For 12 films with (10-10) faces I computed the mean nearest-neighbour distance and surface energy with PET-OMat-S. The calculations were carried out in UPET, and the table summarizes the results.

```json
[
  {"crystal": "TaVC2(10-10)", "crystal structure": "R-3m", "film": "4.4 Å", "mean nearest-neighbour distance (Å)": 2.025, "surface energy (J/m²)": 3.22},
  {"crystal": "CaGa2(10-10)", "crystal structure": "P6_3/mmc", "film": "15.3 Å", "mean nearest-neighbour distance (Å)": 2.825, "surface energy (J/m²)": 1.15},
  {"crystal": "Sr(10-10)", "crystal structure": "hcp", "film": "10.9 Å", "mean nearest-neighbour distance (Å)": 4.187, "surface energy (J/m²)": 0.28},
  {"crystal": "CoRh(10-10)", "crystal structure": "R-3m", "film": "3.8 Å", "mean nearest-neighbour distance (Å)": 2.454, "surface energy (J/m²)": 2.26},
  {"crystal": "TaAl(10-10)", "crystal structure": "R-3m", "film": "4.2 Å", "mean nearest-neighbour distance (Å)": 2.734, "surface energy (J/m²)": 1.77},
  {"crystal": "ZnS(10-10)", "crystal structure": "wurtzite", "film": "6.7 Å", "mean nearest-neighbour distance (Å)": 2.274, "surface energy (J/m²)": 0.36},
  {"crystal": "NiPd(10-10)", "crystal structure": "R-3m", "film": "5.4 Å", "mean nearest-neighbour distance (Å)": 2.506, "surface energy (J/m²)": 1.71},
  {"crystal": "CoAuAs2(10-10)", "crystal structure": "P-3m1", "film": "6.7 Å", "mean nearest-neighbour distance (Å)": 2.417, "surface energy (J/m²)": 0.53},
  {"crystal": "NbS(10-10)", "crystal structure": "NiAs type", "film": "16.9 Å", "mean nearest-neighbour distance (Å)": 2.495, "surface energy (J/m²)": 0.78},
  {"crystal": "LuF3(10-10)", "crystal structure": "P-3m1", "film": "13.4 Å", "mean nearest-neighbour distance (Å)": 2.160, "surface energy (J/m²)": 0.33},
  {"crystal": "Ni(10-10)", "crystal structure": "hcp", "film": "17.2 Å", "mean nearest-neighbour distance (Å)": 2.450, "surface energy (J/m²)": 2.06},
  {"crystal": "Ru(10-10)", "crystal structure": "hcp", "film": "9.3 Å", "mean nearest-neighbour distance (Å)": 2.632, "surface energy (J/m²)": 2.84}
]
```

Of the crystals in the table, TaVC2(10-10) has the highest surface energy, 3.22 J/m², and Sr(10-10) has the lowest, 0.28 J/m². Across this set, the surface energy does not follow the mean nearest-neighbour distance in any clear way. With mean nearest-neighbour distances of 2.417 Å and 2.450 Å, CoAuAs2(10-10) and Ni(10-10) are almost alike in this respect. Their surface energies, however, are distinctly different: 0.53 J/m² and 2.06 J/m².